We report calculated volume per atom and maximum zone-centre phonon frequency without LO shift for 8 crystals of three elements. Calculations used r2SCAN in the unnamed plane-wave code.

```
crystal,structure,volume per atom (Å³),"max. phonon at Γ, no LO shift (cm⁻¹)"
LiInS2,Pna2_1,22.900,379.6
Mg7ZnSe8,Cmmm,20.288,326.5
Li2MgSn,P4/mmm,19.121,363.8
Sn2SN2,P6_3/mmc,14.951,589.7
Zr3HfN4,P-6m2,11.945,633.6
Mg2Ni3N,R-3m,11.475,432.2
Sc3TiN4,Pm-3m,10.816,578.0
TiTaC2,Pmmn,10.650,672.0
```

A higher maximum zone-centre phonon frequency without LO shift is mostly accompanied by a smaller volume per atom. Compared with Mg2Ni3N, Sn2SN2 has a higher maximum zone-centre phonon frequency without LO shift (589.7 cm⁻¹ against 432.2 cm⁻¹), while its volume per atom is larger (14.951 Å³ against 11.475 Å³).

Another exception concerns Zr3HfN4 and Sc3TiN4. Although Zr3HfN4 has the higher maximum zone-centre phonon frequency without LO shift of the two (633.6 cm⁻¹ against 578.0 cm⁻¹), the volume per atom of Zr3HfN4 is larger (11.945 Å³ against 10.816 Å³). Crystals that contain nitrogen (4 in total) show a mean volume per atom of 12.297 Å³, compared with 18.240 Å³ for the others. The largest volume per atom is found for LiInS2, the smallest volume per atom for TiTaC2.